**Calculated formation energy, lattice parameter c and density for crystals of space group I4mm that contain gold**

The table below lists the formation energy, lattice parameter c and density of 6 crystals of space group I4mm that contain gold. All values were calculated with SevenNet-0 in SevenNet 0.13.0.

```
crystal,formation energy (eV/atom),c (Å),density (g/cm³)
In2Ni3Au,-0.0587,12.44,10.2
Cu2AgAuSn2,-0.0526,12.85,9.8
BaIn2AuGe,-0.4995,11.90,7.8
BaAl2AuGe,-0.5810,11.37,6.7
LaAl3Au,-0.6716,10.92,6.6
KLi2AuO2,-1.2691,11.64,5.1
```

The formation energy and the lattice parameter c seem to follow each other: in most cases, a crystal with a higher formation energy also has a larger lattice parameter c. BaAl2AuGe and KLi2AuO2 go against this tendency. BaAl2AuGe has the higher formation energy of the two (−0.5810 eV/atom against −1.2691 eV/atom), but its lattice parameter c (11.37 Å) is smaller than that of KLi2AuO2 (11.64 Å). The lattice parameter c ranges from 10.92 Å for LaAl3Au up to 12.85 Å for Cu2AgAuSn2.